Table of computed mean nearest-neighbour distance, maximum zone-centre phonon frequency without LO shift and minimum optical phonon frequency for crystals of space group P4/mmm

This table collects the calculated mean nearest-neighbour distance, maximum zone-centre phonon frequency without LO shift and minimum optical phonon frequency of 11 crystals of space group P4/mmm. The unnamed code serves for all calculations, which use r2SCAN.

<table>
<tr><th>crystal</th><th>mean nearest-neighbour distance (Å)</th><th>max. phonon at Γ, no LO shift (cm⁻¹)</th><th>min. optical phonon at Γ (cm⁻¹)</th></tr>
<tr><td>LiNiCu2</td><td>2.49</td><td>455.25</td><td>170</td></tr>
<tr><td>Rh2WMo</td><td>2.73</td><td>220.35</td><td>125</td></tr>
<tr><td>Li2MgSn</td><td>2.93</td><td>363.82</td><td>124</td></tr>
<tr><td>Al6WMo</td><td>2.68</td><td>392.11</td><td>114</td></tr>
<tr><td>Ti2TaAl5</td><td>2.77</td><td>342.16</td><td>111</td></tr>
<tr><td>LiZnPt2</td><td>2.58</td><td>457.84</td><td>98</td></tr>
<tr><td>TiNb3</td><td>2.84</td><td>229.98</td><td>97</td></tr>
<tr><td>Sc2InN3</td><td>2.25</td><td>638.33</td><td>95</td></tr>
<tr><td>ZrMoN2</td><td>2.22</td><td>490.04</td><td>−136</td></tr>
<tr><td>NaCa2Nb3O10</td><td>2.06</td><td>937.53</td><td>−137</td></tr>
<tr><td>SrZnSn2O6</td><td>2.16</td><td>863.48</td><td>−206</td></tr>
</table>

- A higher maximum zone-centre phonon frequency without LO shift mostly goes with a lower minimum optical phonon frequency in this set.
- One exception is LiNiCu2: its maximum zone-centre phonon frequency without LO shift is higher than that of TiNb3 (455.25 cm⁻¹ against 229.98 cm⁻¹), yet its minimum optical phonon frequency is higher (170 cm⁻¹ against 97 cm⁻¹).
- We split the table into the 3 crystals that contain lithium and the others. Their mean minimum optical phonon frequency is 131 cm⁻¹ and 8 cm⁻¹, respectively.

The table reports imaginary frequencies with a minus sign. A structure with such a frequency is not stable in the form we consider.